The table below lists the surface energy and work function of 9 films that contain barium, as calculated with PBEsol in Quantum ESPRESSO.

| crystal | crystal structure | film | surface energy (J/m²) | work function (eV) |
|---|---|---|---|---|
| Ba2N(11-20) | R-3m | 5.9 Å | 0.40 | 2.2 |
| BaSrSi4(100) | I-4m2 | 9.0 Å | 0.84 | 3.0 |
| Ba2SiGe(010) | Amm2 | 5.0 Å | 0.74 | 2.3 |
| BaFe2AsP(100) | I4mm | 3.8 Å | 1.33 | 4.3 |
| Ba2Ca5(100) | C2/m | 6.6 Å | 0.49 | 2.7 |
| BaHg(110) | CsCl type | 17.3 Å | 0.50 | 2.6 |
| BaTl2(11-20) | P6_3/mmc | 5.2 Å | 0.68 | 3.3 |
| Ba2Mn2Se2OF2(100) | I4/mmm | 6.4 Å | 0.71 | 2.9 |
| BaPtSi3(100) | I4mm | 6.6 Å | 1.01 | 3.7 |

Among the crystals listed, BaFe2AsP(100) has the largest work function, at 4.3 eV, and Ba2N(11-20) the smallest, at 2.2 eV. Taken as a whole, the data suggest that a larger work function is usually accompanied by a higher surface energy. Ba2Ca5(100) and Ba2SiGe(010) illustrate that the relation is not strict: Ba2Ca5(100) has the larger work function of the two (2.7 eV against 2.3 eV), yet the lower surface energy (0.49 J/m² against 0.74 J/m²).